The maximum atomic spin moment and maximum gap near the Fermi level of point defects in crystals that contain oxygen

For 18 point defects in crystals that contain oxygen, the maximum atomic spin moment and maximum gap near the Fermi level were calculated with r2SCAN+rVV10 in VASP 6.6.1, and the results are collected in the following table.

| crystal | crystal structure | defect | max. spin moment of an atom (μB) | max. gap near the Fermi level (eV) |
|---|---|---|---|---|
| MgO | rock salt | Mg vacancy, cell of 53 atoms | 0.2 | 5.59 |
| MgH2O2 | P-3m1 | Mg vacancy, cell of 44 atoms | 0.2 | 4.90 |
| ZrO2 | P4_2/nmc | Sc-doped, cell of 24 atoms | 0.1 | 4.38 |
| SrZrO3 | Pnma | 25% Na | 0.1 | 4.26 |
| Al3GaO6 | R3 | Pb-doped, cell of 40 atoms | 0.2 | 2.30 |
| CdH2O2 | P-3m1 | Cd vacancy, cell of 29 atoms | 0.3 | 2.19 |
| NiH2O2 | P-3m1 | Cu-doped, cell of 45 atoms | 1.7 | 1.72 |
| SrBi2O4 | C2/m | Cd-doped, cell of 28 atoms | 0.5 | 1.66 |
| PbO | Pbcm | Ag-doped, cell of 32 atoms | 0.3 | 1.63 |
| CrO3 | Ama2 | 4.17% N | 0.6 | 1.61 |
| CuSiO3 | Pmma | Ag-doped, cell of 40 atoms | 0.7 | 1.43 |
| Ba2ZrHfO6 | Fm-3m | 25% V | 1.0 | 1.27 |
| MoO3 | Pnma | 12.5% Li | 0.8 | 1.27 |
| BaO2 | I4/mmm | 10% Cl | 0.6 | 1.11 |
| CeO2 | fluorite | P-doped, cell of 24 atoms | 0.3 | 0.96 |
| CrClO | Pmmn | O vacancy, cell of 23 atoms | 3.0 | 0.92 |
| Mg3Sn5O8 | P4mm | Ga-doped, cell of 32 atoms | 0.3 | 0.59 |
| HgO | P3_221 | Co-doped, cell of 24 atoms | 2.6 | 0.37 |

The maximum atomic spin moment tends to be smaller where the maximum gap near the Fermi level is larger. An exception is provided by Cu-doped NiH2O2 and Ga-doped Mg3Sn5O8. The maximum gap near the Fermi level is larger for Cu-doped NiH2O2, at 1.72 eV compared with 0.59 eV, yet the maximum atomic spin moment of Cu-doped NiH2O2 is larger, at 1.7 μB compared with 0.3 μB.